We consider 9 crystals of space group P-3m1 that contain boron. Their density and mean nearest-neighbour distance, given in the table, are results of r2SCAN calculations carried out in VASP 6.6.1. The mean atomic mass in the table is not a result of the calculations. It follows directly from the chemical formula.

```
crystal     mean atomic mass (u)  density (g/cm³)  mean nearest-neighbour distance (Å)
NaLiB2C2                      13             2.46                                 1.90
MgB2C2                        14             3.16                                 1.79
ScBP2                         29             3.23                                 2.25
B2PN                          17             3.57                                 1.92
Sc2BN3                        24             4.18                                 2.08
Sc9In2SnB3                    52             4.26                                 2.53
Sc9InSn2B3                    53             4.31                                 2.52
InBP2                         47             4.51                                 2.36
AlBAs2                        47             5.10                                 2.42
```

- Of the crystals in the table, AlBAs2 has the highest density, at 5.10 g/cm³, and NaLiB2C2 the lowest, at 2.46 g/cm³.
- On the whole, crystals with a higher density also have a higher mean atomic mass.
- One exception is AlBAs2. Its density of 5.10 g/cm³ exceeds the 4.31 g/cm³ of Sc9InSn2B3, while its mean atomic mass, at 47 u, is lower than that of Sc9InSn2B3, at 53 u.
- The atoms of Sc9InSn2B3 occupy 20.271 Å³ each, compared with 15.275 Å³ for those of AlBAs2. This difference in volume is what makes Sc9InSn2B3 less dense than AlBAs2, even though its atoms are heavier on average.
- The 3 crystals that contain indium have a mean density of 4.36 g/cm³, the others one of 3.62 g/cm³.
- For Sc2BN3 and Sc9In2SnB3, the densities are nearly equal (4.18 g/cm³, 4.26 g/cm³), whereas the mean atomic masses, 24 u and 52 u, differ markedly.

Calculations of this kind leave open whether every one of these crystals can be made, and some of them exist only on paper.